The following table gives calculated values of the change in volume per atom and maximum atomic spin moment for 6 point defects in crystals that contain nitrogen. All calculations were carried out with PBEsol in the unnamed code.

```
crystal,crystal structure,defect,change in volume (%),max. spin moment of an atom (μB)
Zr3SiGe2N8,Imm2,"Nb-doped, cell of 28 atoms",-0.837,0.20
ZrTiN2,C2,"Fe-doped, cell of 32 atoms",0.214,2.89
TiN,rock salt,"Gd-doped, cell of 32 atoms",3.500,6.60
MoN,P6_3mc,"Fe-doped, cell of 32 atoms",-0.734,1.90
HfN,rock salt,"Gd-doped, cell of 32 atoms",1.474,6.67
AlN,wurtzite,"Ge-doped, cell of 48 atoms",3.714,0.17
```

The change in volume per atom and the maximum atomic spin moment did not show any clear connection here. The values of the change in volume per atom spanned the range between Nb-doped Zr3SiGe2N8, with −0.837 %, and Ge-doped AlN, with 3.714 %.